The table holds the lattice parameter a and shear modulus of 9 crystals of space group P2_1 that contain silicon. All values are my own calculations with SevenNet-0, run in SevenNet.

| crystal | a (Å) | shear modulus (GPa) |
|---|---|---|
| SiGeO4 | 5.082 | 28.6 |
| CrMoSi2 | 4.743 | 30.3 |
| CoPdSi2 | 4.699 | 40.9 |
| SiCO4 | 4.445 | 42.8 |
| Fe2SiGe | 4.548 | 48.8 |
| Mn2SiGe | 4.616 | 52.3 |
| CoRuSi2 | 4.569 | 54.7 |
| Co2SiGe | 4.526 | 66.5 |
| Mg2SiGeN4 | 5.451 | 83.2 |

I see no clear relation between the shear modulus and the lattice parameter a in this table. Mg2SiGeN4 has the highest shear modulus in the table, 83.2 GPa, and SiGeO4 the lowest, 28.6 GPa.